# Surface energy and work function for a set of films with (001) faces that contain germanium

The table below lists the surface energy and work function of 8 films with (001) faces that contain germanium, all calculated at the PBE level with CP2K 2026.2.

| crystal | crystal structure | film | surface energy (J/m²) | work function (eV) |
|---|---|---|---|---|
| NbIrGe(001) | Pnma | 14.9 Å | 2.331 | 4.5 |
| TiNiGe(001) | Pnma | 10.6 Å | 2.308 | 3.6 |
| RuGe(001) | P2_13 | 9.7 Å | 1.608 | 4.7 |
| CoIrSiGe(001) | P2_1 | 4.8 Å | 1.347 | 4.7 |
| HfGe2(001) | Cmcm | 5.6 Å | 1.331 | 4.1 |
| MnGe(001) | P2_13 | 9.5 Å | 1.202 | 4.4 |
| PdGe(001) | Pnma | 9.5 Å | 1.174 | 4.6 |
| PtRuSiGe(001) | P2_1 | 14.7 Å | 1.070 | 4.5 |

The surface energy does not appear to follow the work function in any consistent way here.